Data set: volume per atom, density and lattice parameter c of crystals of space group I-42d that contain oxygen

What follows is a table of volume per atom, density and lattice parameter c for 7 crystals of space group I-42d that contain oxygen, computed with SevenNet 0.13.0 at the SevenNet-l3i5 level. The mean atomic mass listed here follows from the formula and is therefore independent of the calculations.

| crystal | volume per atom (Å³) | density (g/cm³) | c (Å) | mean atomic mass (u) |
|---|---|---|---|---|
| Mg2SiO4 | 11.61 | 2.875 | 6.570 | 20 |
| Mg2TiO4 | 13.04 | 2.920 | 7.000 | 23 |
| Mg2GeO4 | 12.53 | 3.506 | 6.791 | 26 |
| Mg2SnO4 | 13.85 | 3.962 | 7.128 | 33 |
| BaGeH2O4 | 13.23 | 4.330 | 7.150 | 34 |
| AlCuO2 | 11.37 | 4.472 | 8.528 | 31 |
| ZnBeO2 | 9.29 | 4.753 | 7.972 | 27 |

A larger lattice parameter c mostly goes together with a higher density in this set, with some exceptions. Set against Mg2GeO4, Mg2TiO4 breaks the pattern: with 7.000 Å its lattice parameter c is larger than the 6.791 Å of Mg2GeO4, but with 2.920 g/cm³ its density is lower than the 3.506 g/cm³ of Mg2GeO4. The 4 crystals that contain magnesium have a mean density of 3.316 g/cm³, compared with 4.518 g/cm³ for the rest. The density ranges from 2.875 g/cm³ for Mg2SiO4 up to 4.753 g/cm³ for ZnBeO2. In the series Mg2SiO4 2.875 g/cm³, Mg2GeO4 3.506 g/cm³, Mg2SnO4 3.962 g/cm³, where only one element changes as it moves down its group, the density rises at every step.